This table lists the ionisation energy, band gap and electron affinity of 9 films with (110) faces, calculated with SCAN in VASP. Prior to these calculations, all structures had been relaxed using r2SCAN.

\begin{tabular}{lrrrrr}
\hline
crystal & crystal structure & film & ionisation energy (eV) & band gap (eV) & electron affinity (eV) \\
\hline
PaYO4(110) & I4\_1/amd & 7.5 Å & 5.17 & 3.325 & 1.84 \\
SrS(110) & rock salt & 8.5 Å & 4.36 & 2.715 & 1.64 \\
AgGaS2(110) & I-42d & 6.1 Å & 6.19 & 2.328 & 3.87 \\
SrCaOsH6(110) & F-43m & 10.4 Å & 4.09 & 2.283 & 1.80 \\
BaSe(110) & rock salt & 13.9 Å & 4.03 & 2.059 & 1.97 \\
SrTe(110) & rock salt & 11.9 Å & 4.20 & 1.774 & 2.42 \\
MgGeP2(110) & I-42d & 8.2 Å & 5.60 & 1.230 & 4.37 \\
ZnSnAs2(110) & I-42d & 10.3 Å & 5.04 & 0.460 & 4.58 \\
ZrCoBi(110) & half-Heusler & 4.4 Å & 4.03 & 0.319 & 3.71 \\
\hline
\end{tabular}

Across the table, the band gap mostly falls as the electron affinity rises, though not in every case. One case that departs from this is AgGaS2(110), whose electron affinity of 3.87 eV exceeds the 1.97 eV of BaSe(110), while its band gap of 2.328 eV is larger than the 2.059 eV of BaSe(110). A further exception concerns MgGeP2(110) and ZrCoBi(110). MgGeP2(110) has the larger electron affinity (4.37 eV against 3.71 eV), yet its band gap is larger (1.230 eV against 0.319 eV). Within the table, the band gap is largest for PaYO4(110), at 3.325 eV, and smallest for ZrCoBi(110), at 0.319 eV.